# Volume per atom, maximum zone-centre phonon frequency without LO shift and band gap of crystals that contain antimony

The following table gives calculated volume per atom, maximum zone-centre phonon frequency without LO shift and band gap for 6 crystals that contain antimony. The calculations used HSE06 and were carried out with the unnamed code.

```
crystal,volume per atom (Å³),"max. phonon at Γ, no LO shift (cm⁻¹)",band gap (eV)
LiScRhSb (F-43m),16.25,380,1.18
LiLuRhSb (F-43m),17.37,348,0.91
LiYRhSb (F-43m),17.91,342,1.03
Al2SbAs (P4/mmm),20.79,256,0.00
AlSb (Cmcm),23.39,246,0.00
GaSb (rock salt),23.57,114,0.00
```

Ranking the crystals by the maximum zone-centre phonon frequency without LO shift gives precisely the opposite sequence to ranking them by the volume per atom.